### A table of volume per atom, bulk modulus, Young's modulus and elastic constant C11 for crystals that contain arsenic

For 11 crystals that contain arsenic, the following table gives the volume per atom, bulk modulus, Young's modulus and elastic constant C11 as calculated with PET-OMat-S in UPET.

| crystal | structure | volume per atom (Å³) | bulk modulus (GPa) | Young's modulus (GPa) | C11 (GPa) |
|---|---|---|---|---|---|
| CaLi3MnAs3 | R-3 | 19.77 | 42 | 53.59 | 63.99 |
| In2AgAsSe2 | I-4m2 | 29.24 | 45 | 46.05 | 74.30 |
| BaCaLi2As2 | P-3m1 | 23.94 | 40 | 70.93 | 84.88 |
| GaIn2As3 | I-4m2 | 27.66 | 52 | 70.14 | 93.78 |
| Ga3In2As4P | R3m | 25.55 | 55 | 78.60 | 99.43 |
| AlIn6As3P4 | R3m | 26.90 | 56 | 76.32 | 100.91 |
| Al4As3P | P-43m | 22.84 | 71 | 103.56 | 108.51 |
| LaAs | rock salt | 29.73 | 63 | 90.76 | 144.15 |
| In8AsN7 | R3 | 16.19 | 98 | 119.25 | 149.61 |
| Rh4SnAs | R-3m | 17.21 | 165 | 111.91 | 207.58 |
| SrAs2O6 | P-31m | 12.98 | 110 | 143.29 | 258.36 |

Of all the crystals in the table, SrAs2O6 has the highest elastic constant C11 at 258.36 GPa, while CaLi3MnAs3 has the lowest elastic constant C11 at 63.99 GPa. On the whole, crystals with a higher Young's modulus also have a higher elastic constant C11, though not every pair follows this. Not all crystals follow this pattern. The Young's modulus is higher for CaLi3MnAs3 (53.59 GPa) than for In2AgAsSe2 (46.05 GPa), whereas the elastic constant C11 of CaLi3MnAs3 (63.99 GPa) is lower than that of In2AgAsSe2 (74.30 GPa).